The table below lists the calculated band gap and surface energy of 12 films with (11-20) faces that contain sulfur. All values were obtained with r2SCAN in the unnamed plane-wave code.

```
crystal,crystal structure,film,band gap (eV),surface energy (J/m²)
Ta2CS(11-20),R-3m,8.1 Å,0.0,2.145
NbS(11-20),NiAs type,8.1 Å,0.0,1.180
NaCrS2(11-20),R-3m,5.3 Å,0.2,1.080
CuSiAsS(11-20),R3m,9.4 Å,0.4,0.642
In2CS(11-20),R3m,9.6 Å,0.5,0.885
SnPbTeS(11-20),R3m,11.0 Å,0.6,0.315
CaCu2S2(11-20),P-3m1,11.5 Å,1.6,0.671
MgS2(11-20),R-3m,4.0 Å,2.1,0.530
ZnAlPS(11-20),R3m,17.2 Å,2.2,0.791
Zn2SeS(11-20),P3m1,9.9 Å,2.7,0.429
Mg2Zn2SeS3(11-20),P3m1,9.9 Å,3.0,0.539
Be4CdSe2S3(11-20),R3m,7.2 Å,3.2,0.359
```

The table points to an inverse tendency: the band gap mostly declines as the surface energy grows. The trend fails for Mg2Zn2SeS3(11-20) against SnPbTeS(11-20): Mg2Zn2SeS3(11-20) leads in surface energy (0.539 J/m² against 0.315 J/m²), but its band gap is larger (3.0 eV against 0.6 eV). The highest surface energy in the table belongs to Ta2CS(11-20) (2.145 J/m²), the lowest to SnPbTeS(11-20) (0.315 J/m²).